**Computed surface energy, minimum direct gap, electron affinity and ionisation energy for films that contain aluminium**

The table holds 16 films that contain aluminium. It lists their surface energy, minimum direct gap, electron affinity and ionisation energy. GPAW was used to compute these with PBEsol.

| crystal | crystal structure | film | surface energy (J/m²) | minimum direct gap (eV) | electron affinity (eV) | ionisation energy (eV) |
|---|---|---|---|---|---|---|
| AlIn2Sb2N(11-20) | P3m1 | 8.3 Å | 0.211 | 0.338 | 4.543 | 4.780 |
| AlGaInBiSb4(100) | I-4 | 6.4 Å | 0.288 | 0.670 | 4.160 | 4.815 |
| LiAlBr4(100) | Cmmm | 8.4 Å | 0.364 | 1.471 | 4.709 | 6.176 |
| LiAlS2(11-20) | R3m | 7.5 Å | 0.380 | 2.634 | 3.624 | 6.114 |
| AlCdAsSe(11-20) | R3m | 4.1 Å | 0.448 | 2.245 | 3.564 | 5.809 |
| ScAlO3(100) | C2/m | 6.2 Å | 0.591 | 4.625 | 2.150 | 6.627 |
| AlGa2As3(11-20) | P3m1 | 4.0 Å | 0.599 | 1.761 | 3.754 | 5.391 |
| AlGaIn2As4(010) | Cm | 10.4 Å | 0.629 | 0.950 | 4.259 | 5.021 |
| Al2InAs3(100) | I-4m2 | 8.2 Å | 0.708 | 1.386 | 4.203 | 5.169 |
| AlH3(11-20) | R-3c | 6.6 Å | 0.720 | 2.670 | 4.006 | 6.168 |
| Al2GaAs3(100) | Imm2 | 12.1 Å | 0.776 | 1.207 | 4.306 | 5.225 |
| AlGa2As2P(11-20) | P3m1 | 6.0 Å | 0.815 | 0.513 | 5.011 | 5.278 |
| Al2BP3(100) | I-4m2 | 7.2 Å | 0.966 | 0.921 | 4.944 | 5.101 |
| Al2CuSiN4(11-20) | P-6m2 | 6.3 Å | 1.834 | 0.477 | 4.758 | 5.193 |
| Al2O3(0001) | R-3c | 10.9 Å | 1.849 | 4.856 | 1.705 | 6.561 |
| AlBN2(010) | Cm | 5.3 Å | 1.929 | 1.980 | 3.130 | 5.110 |

The surface energy ranges from 0.211 J/m² to 1.929 J/m². The low end is AlIn2Sb2N(11-20). The high end is AlBN2(010). Knowing the minimum direct gap does not help to predict the surface energy for these crystals.